### Calculated densities of states near the Fermi level of crystals of two elements

The table below lists the densities of states near the Fermi level of 9 crystals of two elements, as calculated with HSE06 in the unnamed plane-wave code. The crystal structures had been relaxed beforehand with another method, r2SCAN. Unlike the other columns, the mean atomic mass was not calculated but taken from the formula.

```
crystal         mean atomic mass (u)  DOS within 0.2 eV of the Fermi level (states/eV per atom)
ScHf5 (P-62m)                    156                                                      0.486
Ni3Sn (I4/mmm)                    74                                                      0.359
Ge5Sn3 (R3m)                      90                                                      0.065
AuSn (Cmcm)                      158                                                      0.400
AlNi (P2_13)                      43                                                      0.244
TiGe2 (P6_222)                    64                                                      0.350
Ti3W5 (Im-3m)                    133                                                      1.049
Nb7Ru (I4/mmm)                    94                                                      0.700
Mo4C3 (Cmmm)                      60                                                      0.324
```

By and large, density of states near the Fermi level and mean atomic mass rise together in this table, with a higher density of states near the Fermi level usually meaning a higher mean atomic mass. Not every pair fits, however. For TiGe2 and Ge5Sn3 the density of states near the Fermi level is 0.350 states/eV per atom and 0.065 states/eV per atom, and the mean atomic mass is 64 u and 90 u, so the higher density of states near the Fermi level here goes with the lower mean atomic mass. Of all the crystals listed, Ti3W5 has the highest density of states near the Fermi level (1.049 states/eV per atom) and Ge5Sn3 the lowest (0.065 states/eV per atom). The 3 crystals that contain tin have a mean density of states near the Fermi level of 0.275 states/eV per atom, the others one of 0.525 states/eV per atom.